Below you find the minimum direct gap and mean nearest-neighbour distance for 12 sheets that contain germanium. The numbers are calculated values. We used r2SCAN+rVV10 in VASP.

```
crystal                             form  minimum direct gap (eV)  mean nearest-neighbour distance (Å)
Ge2BiSb3Te8                 single layer                    0.640                                2.951
GeSb2Te3Se                  single layer                    0.765                                2.893
Ge2BiSbSe5                  single layer                    0.860                                2.803
GeSb2Se4                    single layer                    0.531                                2.764
Ge2Sb2S5     parallel, S over a deeper S                    0.635                                2.668
GeSnTeSe                        3 layers                    0.640                                2.668
GeSb2S4                     single layer                    0.538                                2.639
Sc2Ge2S5                    single layer                    1.114                                2.589
GeSe                            2 layers                    1.482                                2.538
GeSnSeS                     single layer                    1.563                                2.512
GeS                             4 layers                    1.423                                2.419
GeO                             2 layers                    1.840                                2.056
```

The mean nearest-neighbour distance and the minimum direct gap mostly move in opposite directions here. Where the mean nearest-neighbour distance is larger, the minimum direct gap is usually smaller. Take GeSb2Te3Se and GeSb2S4. The mean nearest-neighbour distance of GeSb2Te3Se is larger, 2.893 Å against 2.639 Å. But its minimum direct gap is larger, 0.765 eV against 0.538 eV. The minimum direct gap spans a range from 0.531 eV for GeSb2Se4 to 1.840 eV for GeO. The mean minimum direct gap is 0.661 eV for the 6 crystals that contain antimony. It is 1.344 eV for all the others.